# A comparison of mean nearest-neighbour distance, degree of spin polarisation near the Fermi level, net spin moment per atom and density of states near the Fermi level for crystals that contain aluminium

This table gives calculated values of the mean nearest-neighbour distance, degree of spin polarisation near the Fermi level, net spin moment per atom and density of states near the Fermi level for 6 crystals that contain aluminium, with every calculation done in VASP 6.6.1 at the PBEsol level.

| crystal | mean nearest-neighbour distance (Å) | degree of spin polarisation (%) | net moment per atom (μB) | DOS within 0.2 eV of the Fermi level (states/eV per atom) |
|---|---|---|---|---|
| TiAlO3 (R3c) | 1.899 | 99.57 | 0.2 | 0.5 |
| V6AlGe (Pm-3) | 2.423 | 4.93 | 0.1 | 1.7 |
| TiAlRu (I4mm) | 2.598 | 3.27 | 0.2 | 1.0 |
| Ti2MnAl2FePd2 (P-4m2) | 2.588 | 26.03 | 0.1 | 0.4 |
| TiAl5 (R32) | 2.751 | 5.78 | 0.1 | 0.7 |
| Al2CoNi (P2/m) | 2.473 | 29.45 | 0.1 | 0.7 |

The density of states near the Fermi level ranges from 0.4 states/eV per atom for Ti2MnAl2FePd2, which has the lowest density of states near the Fermi level, up to 1.7 states/eV per atom for V6AlGe, which has the highest density of states near the Fermi level. The degree of spin polarisation near the Fermi level and the density of states near the Fermi level appear to be inversely linked, since a higher degree of spin polarisation near the Fermi level generally comes with a lower density of states near the Fermi level in this set. When TiAlO3 and Ti2MnAl2FePd2 are compared, the tendency is reversed: TiAlO3 has the higher degree of spin polarisation near the Fermi level, 99.57 % against 26.03 %, yet its density of states near the Fermi level is higher, 0.5 states/eV per atom against 0.4 states/eV per atom.